Crystals that contain platinum and their computed mean nearest-neighbour distance and density

We calculated mean nearest-neighbour distance and density for 12 crystals that contain platinum. The method was LDA, and the program was VASP 6.6.1.

```
crystal,structure,mean nearest-neighbour distance (Å),density (g/cm³)
Ni2PdPtGe4,Pm,2.398,10.206
Zr2Pt2SiGe3,Pmm2,2.616,10.282
NiPtSi2,Pmn2_1,2.332,9.698
AlCuPt2,I4/mmm,2.616,14.903
LiGaCdPt,F-43m,2.695,10.583
Sr3MgPtO6,R-3c,2.136,6.726
HfTiPt2O6,R3,2.018,10.406
PdPtSi2,Cc,2.416,10.211
HgPtSi2,P-3m1,2.528,10.194
V3Pt,Pm-3n,2.430,10.990
Pt5Rh3,I4/mmm,2.719,18.726
In2Pt8Se,P4/mmm,2.697,17.552
```

- For the mean nearest-neighbour distance, HfTiPt2O6 marks the low end of the table and Pt5Rh3 the high end.
- As a tendency, a higher density goes with a larger mean nearest-neighbour distance.
- The tendency does not hold for HfTiPt2O6 and HgPtSi2. HfTiPt2O6 has a higher density (10.406 g/cm³ vs. 10.194 g/cm³). Its mean nearest-neighbour distance is nonetheless smaller (2.018 Å vs. 2.528 Å).